## Calculated ionisation energy, electron affinity and band gap of films that contain sulfur

Calculated values of ionisation energy, electron affinity and band gap are reported here for 6 films that contain sulfur. They were obtained with Quantum ESPRESSO at the rVV10 level. Prior to these calculations, the geometries were optimised with PBEsol.

| crystal | crystal structure | film | ionisation energy (eV) | electron affinity (eV) | band gap (eV) |
|---|---|---|---|---|---|
| KCSN(010) | – | 13 Å, S at the surface | 6.0 | 2.01 | 4.01 |
| K4TeC4S3N4(010) | – | 13 Å, Te at the surface | 5.6 | 2.13 | 3.48 |
| SnPbSeS(11-20) | R3m | 8.4 Å | 4.7 | 3.71 | 0.95 |
| Al2CS(11-20) | R3m | 6.9 Å | 5.0 | 3.82 | 1.16 |
| Sb2TeSeS(010) | P2_1/m | 8.1 Å | 5.0 | 3.92 | 1.10 |
| Cd2SeS(11-20) | P3m1 | 8.4 Å | 6.0 | 4.45 | 1.59 |

Crystals with a higher ionisation energy generally also have a larger band gap, although the trend is not without exceptions. Cd2SeS(11-20) and K4TeC4S3N4(010) provide a counterexample. The ionisation energy of Cd2SeS(11-20) is higher (6.0 eV against 5.6 eV), but the band gap of Cd2SeS(11-20) is smaller (1.59 eV against 3.48 eV).